# Calculated volume per atom, lattice parameter b and density for crystals of space group F222

This table holds the volume per atom, lattice parameter b and density of 12 crystals of space group F222, calculated with LDA in SIESTA 5.4.2.

```
crystal     volume per atom (Å³)  b (Å)  density (g/cm³)
TiTaSi4                     13.8   8.18              6.9
ScTaGa2As2                  16.3   8.71              8.7
TiNbSi4                     13.9   8.20              5.1
ScTaAl2As2                  16.4   8.70              7.3
ScTaIn2As2                  18.6   9.06              9.0
HfVAl2Sb2                   18.1   8.98              8.0
TiMoSi4                     13.3   8.12              5.3
ScTaCd2As2                  18.1   8.89              9.2
VSiGe                       13.1   8.10              6.4
ZrTiSi4                     14.8   8.35              4.7
ScVAl2Sb2                   18.4   9.01              5.9
SnPb                        28.7   8.42              9.4
```

I get the largest lattice parameter b for ScTaIn2As2, at 9.06 Å, and the smallest lattice parameter b for VSiGe, at 8.10 Å. As a rule in this table, a larger volume per atom goes together with a larger lattice parameter b. An exception is SnPb: its volume per atom is larger than that of HfVAl2Sb2 (28.7 Å³ against 18.1 Å³), yet its lattice parameter b is smaller (8.42 Å against 8.98 Å).